Let's look at 11 crystals of four elements. We use SIESTA with PBE+D3 to calculate their effective electron mass and effective hole mass, and the table sums them up. We take the crystal structures as relaxed beforehand with PBE, and compute everything here on top of them.

\begin{tabular}{lrr}
\hline
crystal & electron mass (mₑ) & hole mass (mₑ) \\
\hline
Cs2InCuBr6 (I4/mmm) & 2.290 & 1.01 \\
Li8SiGeO8 (Amm2) & 0.638 & 2.92 \\
AlInCdO4 (R3m) & 0.206 & 3.01 \\
KLaSn2O6 (P4/mmm) & 0.171 & 1.77 \\
MgZn2CdO4 (R3m) & 0.166 & 0.66 \\
AlGaIn2Se6 (Cm) & 0.157 & 0.93 \\
AlGa2In2N5 (C222\_1) & 0.110 & 0.28 \\
ZnCdHgS3 (Cm) & 0.096 & 0.24 \\
Cd3TeSeS (Imm2) & 0.070 & 0.18 \\
Zn2Cd3TeSe4 (Cm) & 0.069 & 0.18 \\
AlGaInAs3 (Cm) & 0.033 & 0.08 \\
\hline
\end{tabular}

AlInCdO4 has the largest effective hole mass in the table, 3.01 mₑ, and AlGaInAs3 has the smallest, 0.08 mₑ. If we compare any two crystals, the one with the larger effective hole mass most often has the larger effective electron mass as well. Not every pair follows it. AlInCdO4 has an effective hole mass of 3.01 mₑ and Cs2InCuBr6 one of 1.01 mₑ, but the effective electron mass of AlInCdO4 is 0.206 mₑ, which is smaller than the 2.290 mₑ of Cs2InCuBr6. We get a mean effective hole mass of 2.09 mₑ for the 4 crystals that contain oxygen and 0.41 mₑ for all the others. A calculation like this does not settle whether all these crystals can be made. Some of them exist only on paper.